Calculated density of states near the Fermi level and work function of films that contain tellurium

Below you will find 12 films that contain tellurium. Their density of states near the Fermi level and work function were computed with r2SCAN in VASP.

\begin{tabular}{lrrrr}
\hline
crystal & crystal structure & film & DOS within 0.2 eV of the Fermi level (states/eV per atom) & work function (eV) \\
\hline
ZnCuTe2(11-20) & P3m1 & 8.3 Å & 0.47 & 5.431 \\
WSnTe4(110) & Imma & 8.4 Å & 0.46 & 5.091 \\
Cu2SiTe3(100) & Imm2 & 8.4 Å & 0.16 & 4.924 \\
PdTe(10-10) & NiAs type & 7.2 Å & 0.50 & 4.870 \\
Pd2Te3(10-10) & R-3 & 8.1 Å & 0.52 & 4.797 \\
Cu2GeTe3(010) & Imm2 & 18.8 Å & 0.16 & 4.696 \\
GaIn2Te2Se(11-20) & P3m1 & 6.3 Å & 0.18 & 4.630 \\
La2SbTe3(100) & P4/nmm & 6.6 Å & 0.55 & 4.176 \\
Ti5Te2Se3(11-20) & – & 8 Å, Te at the surface & 0.80 & 4.112 \\
Zr5Te4(110) & I4/m & 7.6 Å & 0.43 & 3.629 \\
BaMo3Te3(0001) & P6\_3/m & 11.4 Å & 0.49 & 3.269 \\
La4InTe3(100) & I4/mmm & 12.8 Å & 0.41 & 3.088 \\
\hline
\end{tabular}

The work function of Cu2SiTe3(100) (4.924 eV) is very close to that of PdTe(10-10) (4.870 eV). Their density of states near the Fermi level, 0.16 states/eV per atom and 0.50 states/eV per atom, is clearly different. Sorting by work function does not bring any clear order into density of states near the Fermi level for this set. Averaged over the 3 crystals that contain copper, the density of states near the Fermi level is 0.26 states/eV per atom, compared with 0.48 states/eV per atom for the rest.